Density and minimum direct gap across crystals that contain tantalum

The table below lists 6 crystals that contain tantalum with their density and minimum direct gap, all calculated with PBEsol in VASP.

| crystal | structure | density (g/cm³) | minimum direct gap (eV) |
|---|---|---|---|
| Sr2TaAlO6 | R-3 | 6.8 | 3.6 |
| Ba2ScTaO6 | Fm-3m | 7.1 | 3.0 |
| YTaO4 | P2_1/c | 7.1 | 2.7 |
| TaNO | P2_1/c | 11.0 | 2.1 |
| TaTl3Se4 | I-43m | 7.7 | 2.0 |
| SrTaNO2 | Pmm2 | 8.0 | 0.9 |

Among these crystals, TaNO has the highest density, at 11.0 g/cm³, and Sr2TaAlO6 the lowest density, at 6.8 g/cm³. There is a general tendency for the minimum direct gap to be smaller in crystals whose density is higher. Not every pair follows this. Although TaNO has a higher density than TaTl3Se4 (11.0 g/cm³ against 7.7 g/cm³), its minimum direct gap is larger (2.1 eV against 2.0 eV).